# Density and mean nearest-neighbour distance of crystals of two elements

The table covers 9 crystals of two elements. Its columns give the density and mean nearest-neighbour distance, computed with rSCAN in VASP 6.6.1. One column is different: the mean atomic mass is taken from the formula, not from the calculations.

```
crystal     structure  density (g/cm³)  mean atomic mass (u)  mean nearest-neighbour distance (Å)
AlN          wurtzite            3.291                  20.5                                 1.88
SiC3            P-4m2            3.345                  16.0                                 1.69
CaIn2        P6_3/mmc            5.508                  89.9                                 3.04
SiSb2            Pa-3            5.999                  90.5                                 2.78
GeO2         P4_2/mnm            6.170                  34.9                                 1.89
In2Au    antifluorite            9.892                 142.2                                 2.85
TaP            I4_1md           11.194                 106.0                                 2.52
AuPd2        fluorite           11.875                 136.6                                 2.65
AlPt            P2_13           12.710                 111.0                                 2.60
```

CaIn2 has the largest mean nearest-neighbour distance in the table, at 3.04 Å. SiC3 has the smallest mean nearest-neighbour distance, at 1.69 Å. Crystals with a higher mean atomic mass tend to have a larger mean nearest-neighbour distance as well. The rule is not strict. AuPd2 is an exception. Its mean atomic mass is higher than that of CaIn2 (136.6 u against 89.9 u). Yet its mean nearest-neighbour distance is smaller: 2.65 Å against 3.04 Å.